Given below are lattice parameter a and density of 9 crystals of space group P-6m2 that contain nitrogen, as calculated with PBE using CP2K.

<table>
<tr><th>crystal</th><th>a (Å)</th><th>density (g/cm³)</th></tr>
<tr><td>CaTiN2</td><td>3.81</td><td>3.4</td></tr>
<tr><td>Al3WN4</td><td>2.84</td><td>7.3</td></tr>
<tr><td>Nb2WCN2</td><td>2.95</td><td>10.4</td></tr>
<tr><td>TiTaN2</td><td>2.96</td><td>10.5</td></tr>
<tr><td>WMo3N4</td><td>2.86</td><td>10.7</td></tr>
<tr><td>AlW2N3</td><td>2.85</td><td>12.1</td></tr>
<tr><td>W4MoN5</td><td>2.86</td><td>14.6</td></tr>
<tr><td>HfTaN2</td><td>3.03</td><td>14.6</td></tr>
<tr><td>HfWN2</td><td>2.94</td><td>14.7</td></tr>
</table>

No clear relation between the lattice parameter a and the density is seen in this table.